Crystals that contain magnesium: densities

None of the values below were measured. The densities of these 12 crystals that contain magnesium were calculated with PBE in the unnamed plane-wave code. No calculation was needed for the mean atomic mass, which the formula determines.

```
crystal          structure  mean atomic mass (u)  density (g/cm³)
Mg3Re           Cu3Au type                  64.8              6.0
MgTe2                 Pa-3                  93.2              5.2
MgCd3Te4             I-42m                 109.0              5.1
Mg2Ge2N              P-3m1                  41.6              4.2
Mg2GeN2                R3m                  29.9              3.8
Mg5CdSe6             P-4m2                  59.0              3.6
Mg3Co2C             P4/mmm                  33.8              2.6
Mg6CuSi               Amm2                  29.7              2.5
CaMgSc3   cubic perovskite                  39.9              2.1
MgB2              fluorite                  15.3              2.1
Mg5O                I4/mmm                  22.9              2.0
MgB2H8              P4_2nm                   4.9              0.9
```

Looking at density alone, Mg3Re leads with 6.0 g/cm³, and MgB2H8 trails with 0.9 g/cm³. Where the density is higher, the mean atomic mass is mostly higher too. Mg3Re and MgCd3Te4 go against this tendency. Mg3Re has the higher density (6.0 g/cm³ against 5.1 g/cm³), yet its mean atomic mass is lower than that of MgCd3Te4: 64.8 u compared with 109.0 u. Roomier packing explains it. In MgCd3Te4 the volume per atom is 35.78 Å³, while in Mg3Re it is 17.82 Å³, so MgCd3Te4 ends up less dense despite its heavier atoms.